## Table of density of states near the Fermi level, distance to the site's neighbours and change in volume per atom for a set of point defects in crystals that contain silicon

The table below lists the density of states near the Fermi level, distance to the site's neighbours and change in volume per atom of 10 point defects in crystals that contain silicon, all calculated with PBEsol in VASP.

<table>
<tr><th>crystal</th><th>crystal structure</th><th>defect</th><th>DOS within 0.4 eV of the Fermi level (states/eV per atom)</th><th>mean distance to neighbours (Å)</th><th>change in volume (%)</th></tr>
<tr><td>MgCuSi</td><td>P-62m</td><td>16.7% Mn</td><td>0.36</td><td>2.868</td><td>-3.8</td></tr>
<tr><td>Si7C</td><td>R3</td><td>Al-doped, cell of 32 atoms</td><td>0.17</td><td>2.029</td><td>0.8</td></tr>
<tr><td>LaIrSi3</td><td>I4mm</td><td>Al-doped, cell of 25 atoms</td><td>0.31</td><td>2.612</td><td>0.8</td></tr>
<tr><td>SrSi2</td><td>I4_1/amd</td><td>Ba-doped, cell of 30 atoms</td><td>0.30</td><td>3.310</td><td>1.1</td></tr>
<tr><td>NiPtSi</td><td>Imm2</td><td>Pd-doped, +3% biaxial strain in the (110) plane, cell of 24 atoms</td><td>0.42</td><td>2.654</td><td>1.2</td></tr>
<tr><td>Ti3Co3SiGe2</td><td>P-62m</td><td>11.1% Ru</td><td>0.77</td><td>2.662</td><td>1.2</td></tr>
<tr><td>Si2GeC</td><td>P3m1</td><td>Sb-doped, cell of 36 atoms</td><td>0.27</td><td>2.482</td><td>1.6</td></tr>
<tr><td>ZrNiSiGe</td><td>Pm</td><td>12.5% Sb</td><td>0.53</td><td>2.555</td><td>2.1</td></tr>
<tr><td>TiSi</td><td>Cmmm</td><td>25% Nb</td><td>0.59</td><td>2.749</td><td>2.5</td></tr>
<tr><td>WSi2</td><td>I4/mmm</td><td>25% Sn, +2% biaxial strain in the (001) plane</td><td>0.18</td><td>2.726</td><td>6.3</td></tr>
</table>

WSi2 with 25% Sn stands out with the largest change in volume per atom in the table (6.3 %), and MgCuSi with 16.7% Mn has the smallest change in volume per atom (-3.8 %). Across this set, knowing the change in volume per atom of a crystal says little about its density of states near the Fermi level.